Below are the calculated band gaps of 8 crystals of space group P4/mmm that contain oxygen. The calculations used rSCAN as implemented in VASP 6.6.1. The geometries of the crystals come from an earlier relaxation with PBE. The mean atomic mass is not a result of the calculations, but follows directly from the chemical formula.

```
crystal    band gap (eV)  mean atomic mass (u)
Ca2LiBiO4          0.000                 45.01
La2AlCoO6          0.000                 45.97
TiAlBi2O6          0.000                 58.88
DyBi2O4F           0.176                 82.93
Ba2ZrPbO6          1.577                 66.91
BaSrTi2O6          2.150                 41.67
Na6IBrO2           2.449                 37.67
LaGa2BiO6          2.906                 58.33
```

The mean atomic mass and the band gap vary largely independently of one another across the table. Although the mean atomic mass of TiAlBi2O6 (58.88 u) is close to that of LaGa2BiO6 (58.33 u), the two differ noticeably in band gap, with 0.000 eV against 2.906 eV.